The band gaps of crystals that contain oxygen

SIESTA 5.4.2 was used with PBEsol to calculate the band gaps of 10 crystals that contain oxygen. The table gives the results. The crystal structures were relaxed beforehand with r2SCAN. The mean atomic mass was worked out from the formula. The calculations did not produce it.

| crystal | structure | band gap (eV) | mean atomic mass (u) |
|---|---|---|---|
| Ba2SnO4 | I4/mmm | 2.6 | 65.3 |
| VCu3O4 | I-42m | 0.2 | 38.2 |
| Li3VO4 | I-42m | 4.0 | 17.0 |
| ZrHf2GeO8 | C222 | 3.8 | 54.1 |
| WSiGeO6 | P2 | 0.4 | 42.3 |
| Hf2WSiO8 | Pm | 0.0 | 58.1 |
| La2YCu3O6 | C2/m | 2.5 | 54.4 |
| TiCoO3 | R-3 | 0.0 | 31.0 |
| MgFe4NiO8 | R3m | 0.0 | 31.0 |
| Sr2FeO3 | Immm | 0.0 | 46.5 |

No clear trend links the band gap to the mean atomic mass in these crystals.